Here are band gap, electron affinity and ionisation energy for 12 films that contain magnesium. None of these are measured. They were calculated with PBE in GPAW. The atomic positions and cells were first relaxed with PBEsol.

```
crystal,crystal structure,film,band gap (eV),electron affinity (eV),ionisation energy (eV)
Mg3P2(11-20),P-3m1,10.3 Å,0.87,3.5,4.374
MgGeSe3(11-20),R3c,6.6 Å,1.25,4.6,5.805
MgZn2Te3(11-20),P3m1,6.5 Å,1.80,3.5,5.332
MgZn3O4(11-20),P3m1,6.5 Å,1.81,4.1,5.940
MgCd3Se2S2(010),Cm,6.3 Å,1.97,3.9,5.839
CaMgS2(11-20),R-3m,7.7 Å,2.30,2.5,4.812
MgCdSeS(11-20),P3m1,8.3 Å,2.38,4.0,6.343
MgZnSe2(11-20),P3m1,8.2 Å,2.46,3.6,6.031
CaMgC2N4(010),C2/m,5.2 Å,2.70,1.7,4.410
Mg2SnO4(010),Pbam,14.7 Å,2.96,3.8,6.802
Mg4TeSeS2(11-20),P3m1,4.2 Å,3.25,3.0,6.293
MgF2(110),rutile,6.5 Å,6.11,3.0,9.110
```

MgF2(110) has the largest band gap, at 6.11 eV. Mg3P2(11-20) has the smallest, at 0.87 eV. Compare band gap and ionisation energy. In most cases, the crystal with the larger band gap also has the higher ionisation energy. Compare CaMgC2N4(010) with MgZn3O4(11-20). CaMgC2N4(010) has the larger band gap: 2.70 eV against 1.81 eV. Its ionisation energy is lower, though: 4.410 eV against 5.940 eV.